# The Debye temperature, maximum zone-centre phonon frequency without LO shift and elastic constant C44 of crystals that contain bismuth

The table below lists the Debye temperature, maximum zone-centre phonon frequency without LO shift and elastic constant C44 of 14 crystals that contain bismuth. I calculated all values with MACE-MPA-0 in MACE.

```
crystal,elastic Debye temperature (K),"max. phonon at Γ, no LO shift (cm⁻¹)",C44 (GPa)
Tl2SnBiAsS6 (P3),150.4,326.2,7
CuGeBiSe (R3m),167.7,223.8,10
PdPtBiSb (P3m1),179.4,163.6,25
Ca3BiAs2P (P-6m2),182.7,278.9,12
ScBi (rock salt),230.9,176.5,25
Al3Ga4BiAs6 (I-4m2),269.4,334.8,37
GaInBi2O6 (P-6m2),325.5,593.7,70
SmCuBiO4 (I4mm),331.0,460.0,34
AlGaBi2O6 (R3),349.7,647.3,41
Ca6SiBiN2 (Fm-3m),351.7,320.5,38
Ba2NbBiO6 (P4/mmm),353.0,671.7,31
RbRu2BiO6 (P4/mmm),394.1,700.2,60
TiBiO3 (cubic perovskite),404.0,482.2,58
NaTi2BiO6 (P4/mmm),549.4,774.6,78
```

The highest Debye temperature in the table belongs to NaTi2BiO6, at 549.4 K, and the lowest to Tl2SnBiAsS6, at 150.4 K. Crystals with a higher elastic constant C44 mostly turn out to have a higher Debye temperature as well.

The tendency does not hold for GaInBi2O6 compared with Ba2NbBiO6. Although the elastic constant C44 of GaInBi2O6 is higher (70 GPa against 31 GPa), its Debye temperature, 325.5 K, is lower than the 353.0 K of Ba2NbBiO6. On average, the Debye temperature is 386.7 K for the 7 crystals that contain oxygen and 218.9 K for the rest.